The table lists the volume per atom, formation energy and density of 18 crystals that contain hafnium, calculated with PBEsol in VASP 6.6.1.

```
crystal         structure  volume per atom (Å³)  formation energy (eV/atom)  density (g/cm³)
ZrHfV2S8               P1                  17.4                      -1.070             4.98
BaHfN2             P4/nmm                  17.5                      -1.508             8.18
ZrHf5N6              P2/m                  11.4                      -1.982            12.96
HfTi2WO8               P2                  12.3                      -2.900             6.58
HfTi2MoN4            P3m1                   9.9                      -1.468             8.90
Hf4Ta3C7             C2/m                  11.6                      -0.922            13.70
HfGe2SnO8              P2                  10.6                      -2.173             7.43
Hf2ZnRe           Heusler                  17.3                      -0.293            14.64
Hf3SiGe2N8           C2/m                  11.3                      -0.929             8.64
Hf4CdPt              C2/m                  19.8                      -0.401            14.27
HfSiSn2O8              Pm                  11.1                      -2.403             7.11
Ca2Hf2GeCl5          Immm                  22.4                      -1.556             5.09
Zr2Hf2C3N             R3m                  12.3                      -1.266             9.96
HfSeO        half-Heusler                  17.0                      -1.493             8.91
HfTiNbVO8              Pm                  11.1                      -2.964             6.21
ZrHf2SnO8            Immm                  12.4                      -3.115             7.74
HfTiN              Pmn2_1                  13.6                      -1.408             9.82
HfTi2VO8               Pm                  17.1                      -3.002             3.66
```

The density is highest for Hf2ZnRe (14.64 g/cm³) and lowest for HfTi2VO8 (3.66 g/cm³). For most crystals in the table, a higher density corresponds to a higher formation energy. This does not hold for ZrHf5N6 and ZrHfV2S8: ZrHf5N6 has the higher density of the two, 12.96 g/cm³ compared with 4.98 g/cm³, while its formation energy of -1.982 eV/atom is lower than the -1.070 eV/atom of ZrHfV2S8. Of the crystals in the table, 3 contain vanadium. Their mean density is 4.95 g/cm³, while that of the others is 9.60 g/cm³.